Work function and surface energy of films with (110) faces that contain ruthenium

I calculated the work function and surface energy of 12 films with (110) faces that contain ruthenium with PBEsol in VASP, and the table below lists the results.

| crystal | crystal structure | film | work function (eV) | surface energy (J/m²) |
|---|---|---|---|---|
| ZnIrRuSn(110) | P4mm | 4.4 Å | 4.6 | 1.6 |
| MgZrGaRu(110) | F-43m | 6.8 Å | 4.0 | 1.6 |
| FeRu2Sn(110) | Heusler | 4.3 Å | 4.7 | 1.9 |
| Al2CuRu(110) | P4/mmm | 6.4 Å | 4.8 | 1.9 |
| HfTiCuRu(110) | P4mm | 8.8 Å | 4.2 | 2.0 |
| CoRu2Sn(110) | Heusler | 6.5 Å | 4.7 | 1.9 |
| NiRuGe2(110) | P4/mmm | 6.4 Å | 4.7 | 1.0 |
| ZrRu(110) | CsCl type | 9.1 Å | 4.3 | 2.3 |
| HgRu2Si(110) | P4/mmm | 8.3 Å | 4.8 | 1.7 |
| TiAlRu2(110) | Heusler | 17.0 Å | 4.7 | 2.5 |
| Al2CoRu(110) | P4/mmm | 4.1 Å | 4.8 | 2.6 |
| CoRuSiGe(110) | P4mm | 4.4 Å | 4.9 | 1.5 |

I see no clear relation between the surface energy and the work function in this table. For the 3 entries that contain aluminium, the mean surface energy comes to 2.3 J/m², compared with 1.7 J/m² for all others. The highest surface energy here belongs to Al2CoRu(110), at 2.6 J/m². At the other end is NiRuGe2(110), with 1.0 J/m².